# Calculated density and volume per atom for crystals that contain caesium

The rows hold 9 crystals that contain caesium. Their density and volume per atom are calculated values, obtained with SevenNet-0 in SevenNet. The mean atomic masses need no calculation. The formulas fix them. These calculations do not show whether all of these crystals can be made. Some exist only on paper.

```json
[
  {"crystal": "Cs2LiMnC6N6", "structure": "Fm-3m", "density (g/cm³)": 2.569, "mean atomic mass (u)": 30.24, "volume per atom (Å³)": 19.541},
  {"crystal": "Cs2SrV4O12", "structure": "P4/mmm", "density (g/cm³)": 3.346, "mean atomic mass (u)": 39.43, "volume per atom (Å³)": 19.566},
  {"crystal": "CsClO3", "structure": "R3m", "density (g/cm³)": 3.363, "mean atomic mass (u)": 43.27, "volume per atom (Å³)": 21.367},
  {"crystal": "Cs2HgPdCl6", "structure": "I4/mmm", "density (g/cm³)": 3.956, "mean atomic mass (u)": 78.55, "volume per atom (Å³)": 32.969},
  {"crystal": "Cs2AgAuO2", "structure": "Amm2", "density (g/cm³)": 5.298, "mean atomic mass (u)": 100.44, "volume per atom (Å³)": 31.482},
  {"crystal": "Cs4NiPdSb4", "structure": "C2/m", "density (g/cm³)": 5.173, "mean atomic mass (u)": 118.38, "volume per atom (Å³)": 38.003},
  {"crystal": "Cs2TeI6", "structure": "Fm-3m", "density (g/cm³)": 4.355, "mean atomic mass (u)": 128.31, "volume per atom (Å³)": 48.929},
  {"crystal": "Cs3Sn2PbI9", "structure": "P-3m1", "density (g/cm³)": 4.353, "mean atomic mass (u)": 132.36, "volume per atom (Å³)": 50.495},
  {"crystal": "Cs2HfI6", "structure": "Fm-3m", "density (g/cm³)": 4.644, "mean atomic mass (u)": 133.97, "volume per atom (Å³)": 47.904}
]
```

Crystals with a larger volume per atom tend to have a higher mean atomic mass. Cs2HgPdCl6 breaks the tendency. With 32.969 Å³, its volume per atom is larger than the 31.482 Å³ of Cs2AgAuO2. Its mean atomic mass of 78.55 u is lower than the 100.44 u of Cs2AgAuO2.